For this table we took 13 crystals that contain iron and ran PBE+U calculations in VASP to get their volume per atom and band gap on the k-point mesh. A gap below 0.1 eV counts as zero.

| crystal | volume per atom (Å³) | gap on the k-point mesh (eV) |
|---|---|---|
| Sr4Mn2Fe7O17 (P1) | 13.06 | 0.4 |
| K2FeNiF6 (Pbam) | 14.03 | 3.6 |
| Cr2FeO4 (I4_1md) | 11.10 | 2.5 |
| FeAgHgF6 (P-31c) | 14.88 | 1.0 |
| Sr3Nb2FeO9 (P-3m1) | 13.33 | 0.0 |
| Gd2Fe15Co2 (R-3m) | 13.60 | 0.0 |
| K3Fe2F9 (P-62c) | 16.00 | 3.9 |
| Fe2PbF8 (I422) | 15.12 | 2.4 |
| RbFeCuO2 (C2/m) | 19.22 | 0.9 |
| Li2FeSi2O6 (C2/c) | 12.17 | 3.3 |
| V2Fe2O7 (Fdd2) | 14.02 | 1.8 |
| NdFe3B4O12 (C2) | 10.45 | 2.4 |
| Li3Fe4NiO8 (C2/m) | 9.45 | 1.9 |

For volume per atom, the range ran from 9.45 Å³ for Li3Fe4NiO8 up to 19.22 Å³ for RbFeCuO2. The band gaps on the k-point mesh and volumes per atom in the table did not line up in any clear way.